# Calculated formation energy, volume per atom and density of crystals that contain sulfur

The following 12 crystals that contain sulfur are listed with their formation energy, volume per atom and density, as calculated with PBEsol in the program ABINIT.

```
crystal	structure	formation energy (eV/atom)	volume per atom (Å³)	density (g/cm³)
VCu3S4	P-43m	-0.6300	18.8	4.08
Mg2ZnCdS4	Cm	-1.0701	22.2	3.32
InCdSbS	R3m	-0.2882	29.8	5.31
SnS	rock salt	-0.4659	23.7	5.29
CdSO4	Cmcm	-1.4415	12.1	4.75
GeSnS2	Cm	-0.3635	21.5	4.94
SiSnS4	I-4	-0.5129	24.6	3.09
MgS3	P-42_1m	-0.5158	22.7	2.20
SiGeS4	I-4	-0.5047	22.6	2.80
Sc2GaInS6	P-6m2	-1.1255	21.6	3.59
PbSO3	P2_1/m	-1.3600	14.5	6.59
VAlS4	I-4	-0.7281	22.3	2.55
```

As a rule, the crystals with the larger volume per atom are also those whose formation energy is higher. One counterexample is MgS3, whose volume per atom of 22.7 Å³ is larger than that of GeSnS2 (21.5 Å³), although its formation energy, −0.5158 eV/atom, is lower than the −0.3635 eV/atom of GeSnS2. Mg2ZnCdS4 and SiGeS4 have nearly the same volume per atom (22.2 Å³ and 22.6 Å³) but clearly different values of the formation energy: −1.0701 eV/atom and −0.5047 eV/atom. These calculations say nothing about whether each crystal can be made, and some of the crystals exist only on paper.